Calculation record: lattice parameter b, lattice parameter c and volume per atom of crystals of space group Pmc2_1 that contain germanium

Listed below are 10 crystals of space group Pmc2_1 that contain germanium with their lattice parameter b, lattice parameter c and volume per atom, calculated in UPET at the PET-MAD-S 1.6 level.

```
crystal   b (Å)  c (Å)  volume per atom (Å³)
CoNiSiGe   5.83   5.21                 12.34
NiPtSiGe   5.96   5.50                 14.20
NiPdGe2    6.11   5.59                 14.72
PtIrGe2    6.22   5.60                 16.05
PdPtSiGe   6.17   5.69                 15.62
Pd2SiGe    6.25   5.69                 15.49
Pt2SiGe    6.02   5.77                 15.81
Si2GeC     6.18   5.77                 14.84
Si3Ge      6.70   6.41                 20.78
Y2MgGeSb   7.61   7.57                 24.46
```

Of all entries, Y2MgGeSb has the largest lattice parameter b (7.61 Å) and CoNiSiGe the smallest lattice parameter b (5.83 Å). Ordering the crystals by lattice parameter b shows that the volume per atom is generally larger where the lattice parameter b is larger. Compared with Pt2SiGe, Si2GeC has a larger lattice parameter b (6.18 Å against 6.02 Å) but a volume per atom that is smaller (14.84 Å³ against 15.81 Å³). This pair runs against the tendency. The mean lattice parameter b is 6.16 Å among the 7 crystals that contain silicon and 6.65 Å among the others.